**Table of density of states near the Fermi level and maximum atomic spin moment for crystals of three elements**

Here are the density of states near the Fermi level and maximum atomic spin moment of 17 crystals of three elements, as obtained from PBEsol calculations with FLEUR. Unlike the other columns, the mean atomic mass comes from the formula, not from the calculations.

| crystal | DOS within 0.2 eV of the Fermi level (states/eV per atom) | mean atomic mass (u) | max. spin moment of an atom (μB) |
|---|---|---|---|
| Fe6CoPt (P4/mmm) | 0.637 | 74 | 2.7 |
| LaFeS3 (cubic perovskite) | 0.769 | 58 | 2.2 |
| Mn2CoPd (P4/mmm) | 0.583 | 69 | 3.4 |
| CeMgPd (P-62m) | 2.636 | 90 | 0.6 |
| Mn3Zn4Cu (Cmmm) | 0.666 | 61 | 2.8 |
| FeRu2Sn (Heusler) | 0.642 | 94 | 3.1 |
| Rh2Pb2O5 (P4/mmm) | 0.748 | 78 | 0.7 |
| CoNi6Pd (R-3m) | 1.540 | 65 | 1.9 |
| Mn2Co2N (Cmmm) | 0.720 | 48 | 2.2 |
| CaCo2O6 (P-31m) | 0.550 | 28 | 1.1 |
| Ni2AgAu (Pmm2) | 1.183 | 106 | 0.4 |
| SmBiTe (P4/nmm) | 3.309 | 162 | 5.5 |
| BiFeO3 (R3c) | 0.589 | 63 | 2.8 |
| Mn4Co3Ni (P4/mmm) | 0.866 | 57 | 3.1 |
| Fe2Ni5Pd (Pmmm) | 0.747 | 64 | 2.9 |
| Mn2Zn2N (Cmmm) | 0.740 | 51 | 1.6 |
| LaMn2Ge2 (I4/mmm) | 0.648 | 79 | 2.0 |

The density of states near the Fermi level does not follow the maximum atomic spin moment in any clear way across these crystals. The extremes of the maximum atomic spin moment are SmBiTe at 5.5 μB and Ni2AgAu at 0.4 μB.